### Calculated densities of states near the Fermi level of crystals that contain germanium

The following table contains the densities of states near the Fermi level of 10 crystals that contain germanium. None of the values are measured. They were obtained from calculations with PBE in Quantum ESPRESSO. The crystal structures were relaxed beforehand with a different method, PBEsol. The mean atomic mass is not a result of the calculations. It follows directly from the chemical formula.

```
crystal            mean atomic mass (u)  DOS within 0.2 eV of the Fermi level (states/eV per atom)
Ti3Co3SiGe2 (P-6)                    55                                                        0.8
Nb2Ge (CdI2 type)                    86                                                        0.6
ZrNiGe2 (Pmc2_1)                     74                                                        0.6
PtRu3Si3Ge (Pm)                      82                                                        0.5
ZrTiGe2 (Pmmn)                       71                                                        0.4
Ti2GeC (P6_3/mmc)                    45                                                        0.4
Ge2C (Imma)                          52                                                        0.4
Zn3Au3GeSn (Pm)                     122                                                        0.3
Pt4SiGe3 (Pm)                       128                                                        0.2
CdGeN2 (P3m1)                        53                                                        0.1
```

Knowing the density of states near the Fermi level of a crystal in this table does not allow a reliable guess at its mean atomic mass. The values of density of states near the Fermi level span the interval between CdGeN2, at 0.1 states/eV per atom, and Ti3Co3SiGe2, at 0.8 states/eV per atom.